Results: minimum direct gap and mean nearest-neighbour distance of crystals of two elements

The table below lists the minimum direct gap and mean nearest-neighbour distance of 9 crystals of two elements, as calculated with sX-LDA in VASP 6.6.1. The column of mean atomic mass is given for reference and follows from the formula alone.

\begin{tabular}{lrrrr}
\hline
crystal & structure & mean atomic mass (u) & minimum direct gap (eV) & mean nearest-neighbour distance (Å) \\
\hline
Y2O3 & P-3m1 & 45.2 & 6.1 & 2.232 \\
AlS & P6\_3/mmc & 29.5 & 2.7 & 2.283 \\
GaS & P6\_3/mmc & 50.9 & 2.2 & 2.319 \\
PtS2 & P6\_3mc & 86.4 & 1.5 & 2.352 \\
InS & P6\_3/mmc & 73.4 & 1.1 & 2.506 \\
SnS2 & P6\_3mc & 60.9 & 2.0 & 2.550 \\
SnS2 & CdI2 type & 60.9 & 2.5 & 2.550 \\
CdTe & wurtzite & 120.0 & 1.4 & 2.802 \\
Y2Se3 & P-3m1 & 82.9 & 2.0 & 2.807 \\
\hline
\end{tabular}

The smallest minimum direct gap was calculated for InS, 1.1 eV, whereas Y2O3 reaches the largest minimum direct gap in the set, 6.1 eV. When the crystals are compared in pairs, the one with the larger minimum direct gap usually has the lower mean atomic mass. This does not hold for PtS2 compared with InS. With a larger minimum direct gap, 1.5 eV versus 1.1 eV, PtS2 nonetheless has a higher mean atomic mass, 86.4 u versus 73.4 u. Descending the group for the exchanged element (AlS 2.7 eV, GaS 2.2 eV, InS 1.1 eV), each step lowers the minimum direct gap.